### Maximum atomic spin moments of crystals that contain chromium

Using r2SCAN in VASP, we calculated the maximum atomic spin moments of 11 crystals that contain chromium, and the results are listed below. The structures used here had been relaxed beforehand with a different method, PBE+U. The column for mean atomic mass is taken from the formula of each crystal, not from the calculations. These calculations do not tell us whether all of these crystals can actually be made, and some of them exist only on paper.

| crystal | max. spin moment of an atom (μB) | mean atomic mass (u) |
|---|---|---|
| CrBi2O5 (Cmc2_1) | 1.94 | 68.74 |
| LiCrPt2O4 (P4/nmm) | 3.30 | 64.14 |
| Ba2SrCr2O7 (I4/mmm) | 2.08 | 48.19 |
| V2CrAg3O6 (C2/m) | 2.87 | 47.79 |
| NaCr2Rh3O8 (R3m) | 3.40 | 40.26 |
| KYCrO4 (Pbcm) | 1.97 | 34.86 |
| NaCrRhO4 (Imma) | 2.77 | 34.56 |
| CaCrGeO4 (Pnma) | 3.71 | 32.67 |
| CrNiCuF6 (P321) | 3.04 | 32.02 |
| Cr3BTeO9 (P6_3) | 2.91 | 31.31 |
| Na3LiCr2O6 (C2/m) | 2.10 | 22.99 |

The table spans maximum atomic spin moment values from 1.94 μB for CrBi2O5 up to 3.71 μB for CaCrGeO4. Knowing the maximum atomic spin moment of a crystal in this set tells you little about its mean atomic mass. Ba2SrCr2O7 and Na3LiCr2O6 have nearly the same maximum atomic spin moment (2.08 μB and 2.10 μB), but their mean atomic mass differs clearly: 48.19 u against 22.99 u.